Scope: 8 crystals of space group I4_1/amd. Quantities: minimum direct gaps. Method: PBE, run in GPAW 26.7.0 with local orbitals. The mean atomic mass is given for reference. It comes from the formula, not from the calculations.

| crystal | mean atomic mass (u) | minimum direct gap (eV) |
|---|---|---|
| HfS2 | 81 | 1.1 |
| BiVO4 | 54 | 2.6 |
| ZrSnO4 | 46 | 2.5 |
| MgZnCl4 | 39 | 1.6 |
| MgZnF4 | 28 | 4.3 |
| TiO2 | 27 | 2.3 |
| ScPO4 | 23 | 4.5 |
| SiO2 | 20 | 6.2 |

Most crystals with a higher mean atomic mass show a smaller minimum direct gap. Compare BiVO4 and MgZnCl4. The mean atomic mass is 54 u for BiVO4 and 39 u for MgZnCl4, and the minimum direct gap is 2.6 eV for BiVO4 and 1.6 eV for MgZnCl4. The crystal with the higher mean atomic mass thus has the larger minimum direct gap, against the tendency. The minimum direct gap ranges from 1.1 eV for HfS2 to 6.2 eV for SiO2.